### Worked example: effective hole mass, mean nearest-neighbour distance and formation energy of crystals that contain lutetium

The values in the table are not measured but calculated: effective hole mass, mean nearest-neighbour distance and formation energy for 20 crystals that contain lutetium, obtained with r2SCAN in VASP.

| crystal | hole mass (mₑ) | mean nearest-neighbour distance (Å) | formation energy (eV/atom) |
|---|---|---|---|
| Lu2YSc3O9 (P3m1) | 1.0 | 2.177 | -3.775 |
| Lu2TaNbO8 (Immm) | 2.3 | 2.014 | -3.395 |
| LaLuMgO4 (I4mm) | 2.1 | 2.054 | -3.416 |
| LuVSe4 (I4_1/amd) | 0.9 | 2.358 | -1.113 |
| LuYTa2O8 (P2) | 2.0 | 1.975 | -3.578 |
| LaLuS3 (Pnma) | 0.5 | 2.688 | -2.458 |
| LuScAl2Se6 (P2_1/c) | 0.4 | 2.497 | -1.341 |
| CsLuCdSe3 (Cmcm) | 0.5 | 2.829 | -1.555 |
| La3Lu4ScS12 (Pm) | 0.6 | 2.663 | -2.368 |
| LuYTa2O8 (C2) | 1.9 | 1.962 | -3.574 |
| LaLuAl2O6 (Fm-3m) | 0.8 | 2.016 | -3.558 |
| LuAlO3 (P6_3/mmc) | 1.2 | 1.925 | -3.580 |
| LuScSi2O7 (C2) | 3.0 | 1.723 | -3.499 |
| La2LuScO6 (R3) | 1.2 | 2.203 | -3.716 |
| LuY3Al2O9 (P31m) | 1.6 | 2.013 | -3.579 |
| LaLuS3 (C2/m) | 0.5 | 2.707 | -2.298 |
| LuSbO3 (R-3) | 3.2 | 2.056 | -2.568 |
| Lu2VAsS8 (I-4m2) | 1.2 | 2.260 | -1.141 |
| LuAlGa2S6 (R3) | 1.0 | 2.378 | -1.158 |
| LuHfAlO5 (Amm2) | 1.8 | 1.977 | -3.561 |

Looking down the formation energy column, the largest value belongs to LuVSe4 (-1.113 eV/atom) and the smallest to Lu2YSc3O9 (-3.775 eV/atom). On the whole, a larger mean nearest-neighbour distance goes with a higher formation energy in this table.

Not every pair follows this. Although Lu2YSc3O9 has a larger mean nearest-neighbour distance than LuScSi2O7 (2.177 Å against 1.723 Å), its formation energy is lower (-3.775 eV/atom against -3.499 eV/atom). Of the crystals in the table, 12 contain oxygen. Their mean formation energy is -3.483 eV/atom, compared with -1.679 eV/atom for all the others.